Using SIESTA with PBE, we obtained the minimum direct gaps of 12 crystals that contain lutetium, listed in the table below. Structures used here come from earlier relaxations with r2SCAN. The mean atomic mass listed here is derived from the formula rather than calculated.

| crystal | structure | minimum direct gap (eV) | mean atomic mass (u) |
|---|---|---|---|
| LuYSi2O7 | C2 | 4.859 | 39.3 |
| LuTaO4 | P2/c | 4.387 | 70.0 |
| LuTaO4 | C2/c | 4.159 | 70.0 |
| La3LuO6 | Cm | 3.960 | 68.8 |
| LuTaO4 | Pc | 3.647 | 70.0 |
| La2LuAl3O9 | P-3m1 | 3.617 | 45.2 |
| LaLuMgO4 | I4mm | 3.050 | 57.5 |
| LuNbO4 | P-4m2 | 1.933 | 55.3 |
| LuInO3 | R-3c | 1.501 | 67.6 |
| LuHfNO2 | Pmma | 1.226 | 79.9 |
| Lu2Sc2Ga2InN7 | Imm2 | 1.024 | 56.6 |
| LuYO3 | cubic perovskite | 0.888 | 62.4 |

No crystal in the table exceeds the minimum direct gap of LuYSi2O7, and none falls below that of LuYO3. The minimum direct gap and the mean atomic mass show no clear relation in this table.

A similar minimum direct gap does not guarantee a similar mean atomic mass. LuTaO4 (Pc) and La2LuAl3O9 have minimum direct gaps of 3.647 eV and 3.617 eV but mean atomic masses of 70.0 u and 45.2 u. Averaged over the 3 crystals that contain tantalum, the minimum direct gap is 4.064 eV. The remaining crystals average 2.451 eV.